For 8 crystals that contain tungsten, the volume per atom and density were computed with PET-OMat-S in UPET 0.3.1. The table shows them. The mean atomic mass in the table is not a calculated result. It follows from the formula.

```
crystal     structure  volume per atom (Å³)  mean atomic mass (u)  density (g/cm³)
WSiC2          P6_3mc                  11.7                  59.0             8.36
WN        zinc blende                  12.6                  98.9            13.00
WSi2C3           P3m1                  11.3                  46.0             6.77
TaRu9W2         P-3m1                  14.5                 121.5            13.91
Sr2CdWS6         I4/m                  23.3                  66.4             4.72
VWC              P3m1                  11.8                  82.3            11.57
TiVW             Imma                  16.1                  94.2             9.71
CuWPb2O6         I4/m                  13.3                  75.8             9.46
```

TaRu9W2 has the highest density in the table (13.91 g/cm³). The lowest density belongs to Sr2CdWS6 (4.72 g/cm³). On the whole, the mean atomic mass is higher where the density is higher.

WSiC2 and Sr2CdWS6 go against this. The density of WSiC2 is higher (8.36 g/cm³ against 4.72 g/cm³), but its mean atomic mass is lower (59.0 u against 66.4 u). The heavier atoms of Sr2CdWS6 are outweighed by the room they take up: 23.3 Å³ per atom, against 11.7 Å³ for WSiC2. Because density is mean atomic mass divided by volume per atom, Sr2CdWS6 ends up the less dense crystal.